Calculated formation energy, density of states near the Fermi level and band gap of crystals of four elements

For 10 crystals of four elements, the formation energy, density of states near the Fermi level and band gap listed here come from calculations with r2SCAN, carried out in VASP. One column stands apart: the mean atomic mass is read off the formula, not obtained from the calculations.

```
crystal              formation energy (eV/atom)  mean atomic mass (u)  DOS within 0.2 eV of the Fermi level (states/eV per atom)  band gap (eV)
VWSi2Ge2 (Amm2)                         -0.1445                  72.7                                                      0.324          0.000
Ta3CoPd2Ge3 (Amm2)                      -0.3185                 114.7                                                      0.671          0.000
ZrTiWSi6 (P2)                           -0.4181                  54.6                                                      0.236          0.000
Ca3Hf3Sn2C2 (P-4m2)                     -0.4316                  91.7                                                      0.504          0.000
CaTaPd4P4 (C2/m)                        -0.5855                  77.1                                                      0.222          0.000
Ta4VCN4 (Cm)                            -1.1302                  84.3                                                      0.388          0.000
TaNbMoC3 (P3m1)                         -0.4364                  67.6                                                      0.458          0.000
Ta2WMoC4 (Amm2)                         -0.2435                  86.2                                                      0.599          0.000
InAu2PdSn4 (P2/m)                       -0.1724                 136.3                                                      0.414          0.000
Ta2WMoP4 (P3m1)                         -0.7638                  95.7                                                      0.408          0.000
```

Knowing the formation energy of a crystal here says little about its density of states near the Fermi level, as the two do not follow each other in any clear way. The highest formation energy in the table belongs to VWSi2Ge2, at -0.1445 eV/atom, while Ta4VCN4 sits at the other end with -1.1302 eV/atom. Among the 6 entries that contain tantalum, the mean formation energy is -0.5796 eV/atom, while for the others it is -0.2917 eV/atom.